Below are effective hole mass, mean nearest-neighbour distance and band gap of 16 crystals of space group Cm that contain selenium. All values were calculated with rev-vdW-DF2 in VASP.

```
crystal,hole mass (mₑ),mean nearest-neighbour distance (Å),band gap (eV)
In6TeSe2S3,0.1,2.6091,0.32
Ga2InSe3,0.1,2.5253,0.35
In4TeSeS2,0.2,2.6070,0.36
Ga7InSe8,0.2,2.4838,0.53
Sb4Te2Se3S,0.2,2.8787,0.40
BiSbTeSeS,0.3,2.8181,0.39
Al3InSe4,0.3,2.4805,1.12
Ge4Se3S,0.4,2.5233,0.72
BiSbSe2S,0.5,2.7855,0.35
Al8Te2Se3S3,0.6,2.4435,1.12
W4SeS7,0.7,2.4259,0.94
W2SeS3,0.7,2.4353,0.95
W4Se5S3,0.8,2.4686,0.92
W2Se3S,0.9,2.4794,0.97
Mo4Te5SeS2,1.6,2.5579,0.35
Mo4Te5Se3,1.8,2.6247,0.52
```

A smaller band gap is mostly found in crystals whose mean nearest-neighbour distance is larger. An exception: Sb4Te2Se3S has a larger mean nearest-neighbour distance than In6TeSe2S3 (2.8787 Å against 2.6091 Å), while its band gap is larger (0.40 eV against 0.32 eV). For Ga2InSe3 and Ge4Se3S the mean nearest-neighbour distance is close, 2.5253 Å and 2.5233 Å, while the band gap is clearly apart, 0.35 eV and 0.72 eV. Of all crystals here, Sb4Te2Se3S has the largest mean nearest-neighbour distance and W4SeS7 the smallest.